### Results for films with (11-20) faces that contain oxygen: minimum direct gap, ionisation energy and electron affinity

The table below lists the minimum direct gap, ionisation energy and electron affinity of 14 films with (11-20) faces that contain oxygen, as they were calculated with PBE0@PBE in GPAW 26.7.0. The crystal structures had been relaxed beforehand with PBE.

| crystal | crystal structure | film | minimum direct gap (eV) | ionisation energy (eV) | electron affinity (eV) |
|---|---|---|---|---|---|
| Li2NbBiO6(11-20) | R-3 | 10.5 Å | 2.981 | 8.8 | 5.945 |
| BaSb2O6(11-20) | P-31m | 10.8 Å | 4.629 | 8.7 | 4.121 |
| AlGaO3(11-20) | R-3 | 4.9 Å | 4.415 | 8.5 | 4.090 |
| MgZnO2(11-20) | R-3m | 7.6 Å | 3.251 | 6.5 | 3.244 |
| Na2TaNbO6(11-20) | R-3 | 11.1 Å | 5.440 | 8.0 | 2.612 |
| YAlO3(11-20) | R-3c | 5.3 Å | 6.296 | 7.9 | 1.638 |
| LiTaO3(11-20) | R3c | 5.2 Å | 6.339 | 7.9 | 1.589 |
| Y2SeO2(11-20) | P-3m1 | 7.7 Å | 3.972 | 5.4 | 1.555 |
| BaHgO2(11-20) | R-3m | 6.3 Å | 4.365 | 5.6 | 1.462 |
| LaLu2YO6(11-20) | – | 8 Å, Y at the surface | 5.180 | 6.1 | 1.203 |
| Cs2O(11-20) | R-3m | 10.7 Å | 2.555 | 3.6 | 1.079 |
| LaLuO3(11-20) | P3m1 | 3.8 Å | 5.353 | 6.2 | 1.027 |
| LaYO3(11-20) | P3m1 | 3.8 Å | 5.310 | 6.0 | 0.945 |
| La2SO2(11-20) | P-3m1 | 8.1 Å | 4.687 | 5.3 | 0.821 |

The values of the ionisation energy spanned the range between Cs2O(11-20), with 3.6 eV, and Li2NbBiO6(11-20), with 8.8 eV. Where the electron affinity was larger, the ionisation energy was mostly higher too. An exception was found in Y2SeO2(11-20) and LaLuO3(11-20). Although the electron affinity was larger for Y2SeO2(11-20) (1.555 eV) than for LaLuO3(11-20) (1.027 eV), the ionisation energy of Y2SeO2(11-20) was lower: 5.4 eV against 6.2 eV. The tendency was likewise broken by Cs2O(11-20) when set beside LaYO3(11-20). Its electron affinity was larger, 1.079 eV as opposed to 0.945 eV for LaYO3(11-20), while its ionisation energy was lower, 3.6 eV as opposed to 6.0 eV.